Listed here are 14 crystals of space group P3m1, each with its density and volume per atom as calculated in the unnamed plane-wave code at the LDA level.

| crystal | density (g/cm³) | volume per atom (Å³) |
|---|---|---|
| V3Co2NiSi3 | 5.96 | 12.81 |
| Ta3Nb3C4 | 11.26 | 12.82 |
| HfTiTaN3 | 12.21 | 10.18 |
| Nb3Co2NiSi3 | 6.89 | 14.44 |
| SiGe7 | 5.11 | 21.78 |
| Mg4ZnCdSe6 | 4.15 | 24.97 |
| Nb2GeC | 6.88 | 16.32 |
| Al4Co3Ni4 | 6.90 | 11.36 |
| ZnCdSe2 | 5.75 | 24.25 |
| W2SeS3 | 8.48 | 17.72 |
| Pt2Mo2TeSe4S3 | 8.07 | 19.23 |
| CoNi2W2Si4 | 8.97 | 13.50 |
| HfTiTa2Nb2C6 | 10.84 | 10.80 |
| NbW3Se2S6 | 7.68 | 17.92 |

Sorting the table by density shows the volume per atom mostly falling, so crystals with a higher density usually have a smaller volume per atom. The tendency does not hold for W2SeS3 and V3Co2NiSi3. Although the density of W2SeS3 is higher (8.48 g/cm³ against 5.96 g/cm³), its volume per atom is larger than that of V3Co2NiSi3 (17.72 Å³ against 12.81 Å³). The comparison between W2SeS3 and V3Co2NiSi3 shows that volume per atom does not settle density alone. The atoms of W2SeS3 occupy more space, but with a mean atomic mass of 90.5 u against 46.0 u, they are heavy enough to make W2SeS3 the denser crystal, as density is mean atomic mass over volume per atom. The same happens with Pt2Mo2TeSe4S3 and Nb3Co2NiSi3: although the density of Pt2Mo2TeSe4S3 is higher (8.07 g/cm³ compared with 6.89 g/cm³), the volume per atom of Pt2Mo2TeSe4S3 is larger, at 19.23 Å³ against 14.44 Å³ for Nb3Co2NiSi3. Although Pt2Mo2TeSe4S3 has the larger volume per atom, it is the denser of the two because its atoms are heavier on average, with a mean atomic mass of 93.5 u against 59.9 u for Nb3Co2NiSi3. Since density is the mean atomic mass divided by the volume per atom, this is enough to explain the difference. Of all the crystals in the table, HfTiTaN3 has the highest density at 12.21 g/cm³, while Mg4ZnCdSe6 has the lowest at 4.15 g/cm³.